### Table: maximum atomic spin moments for crystals of four elements

For 10 crystals of four elements, the maximum atomic spin moments were computed with r2SCAN in VASP. The table shows them. Structure relaxation was done earlier, with PBEsol. The mean atomic masses are taken from the formulas and were not calculated.

<table>
<tr><th>crystal</th><th>structure</th><th>mean atomic mass (u)</th><th>max. spin moment of an atom (μB)</th></tr>
<tr><td>Li12ReMoN8</td><td>P-4m2</td><td>21.70</td><td>0.6</td></tr>
<tr><td>Mg2ZnCuO4</td><td>P-6m2</td><td>30.19</td><td>0.6</td></tr>
<tr><td>Li2CoNiO4</td><td>Imma</td><td>24.44</td><td>1.0</td></tr>
<tr><td>TaCo6SiGe</td><td>P-6</td><td>70.58</td><td>1.0</td></tr>
<tr><td>LiCr4SbO8</td><td>I-4m2</td><td>33.19</td><td>2.8</td></tr>
<tr><td>CrW2S6O3</td><td>Cmmm</td><td>55.00</td><td>2.8</td></tr>
<tr><td>Mn2Ni4PdPt</td><td>Pmmm</td><td>80.77</td><td>3.8</td></tr>
<tr><td>Ba2La2MnO6</td><td>I4/mmm</td><td>63.95</td><td>3.9</td></tr>
<tr><td>MnCdSeS</td><td>Cm</td><td>69.59</td><td>4.3</td></tr>
<tr><td>LaGdRu6Sn4</td><td>P6/mmm</td><td>114.78</td><td>6.8</td></tr>
</table>

For the 3 crystals that contain lithium, the maximum atomic spin moment averages 1.5 μB. The remaining crystals average 3.3 μB. On the whole, the mean atomic mass is higher where the maximum atomic spin moment is larger. An exception is LiCr4SbO8: its maximum atomic spin moment is larger than that of TaCo6SiGe (2.8 μB against 1.0 μB), yet its mean atomic mass is lower (33.19 u against 70.58 u). Whether each of these crystals can actually be made is not something these calculations show. Some are known only on paper.